A survey of band gap and energy above the bulk in sheets that contain selenium

The following table gathers calculated values of the band gap and energy above the bulk for 11 sheets that contain selenium. All of them come from PBE+D3(BJ) calculations carried out in GPAW.

```
crystal,form,band gap (eV),energy above the bulk (J/m²)
Hf2Sn2Se3S5,2 layers,0.000,0.38
CoSe,2 layers,0.000,0.71
ZrTiTeSe3,2 layers,0.000,0.53
ZrHf2TeSe5,2 layers,0.000,0.45
HgSnTeSe,2 layers,0.000,0.37
NiSe,4 layers,0.000,0.88
ZrMo3Te5Se3,2 layers,0.000,0.64
Sb6Te6Se2S,2 layers,0.379,0.48
ZrHfTeSe3,3 layers,0.000,0.46
HfPtTe2Se2,2 layers,0.000,0.55
Hf2Te2SeS,2 layers,0.000,0.45
```

The band gap does not follow the energy above the bulk in any recognisable way across this set.